### Worked example on crystals of space group I4/mmm: volume per atom and lattice parameter c

We calculated the volume per atom and lattice parameter c for 7 crystals of space group I4/mmm with PBE+SOC in VASP. The results are given in the table. The column for mean atomic mass did not come from the calculations. It was worked out from the formula.

| crystal | volume per atom (Å³) | c (Å) | mean atomic mass (u) |
|---|---|---|---|
| TaW2 | 16.622 | 9.7005 | 183 |
| TiIr3 | 14.655 | 7.7874 | 156 |
| W2Mo | 15.908 | 9.5141 | 155 |
| NbW2 | 16.653 | 9.7034 | 154 |
| TiRu3 | 14.253 | 7.8179 | 88 |
| TiGa3 | 15.924 | 8.8171 | 64 |
| TiAl3 | 15.926 | 8.6155 | 32 |

On the whole, the lattice parameter c was larger where the volume per atom was larger. One exception was TiAl3. Its volume per atom of 15.926 Å³ was larger than the 15.908 Å³ of W2Mo, but its lattice parameter c of 8.6155 Å was smaller than the 9.5141 Å of W2Mo. Taking only the 4 crystals that contain titanium, we obtained a mean lattice parameter c of 8.2595 Å, compared with 9.6393 Å for all others.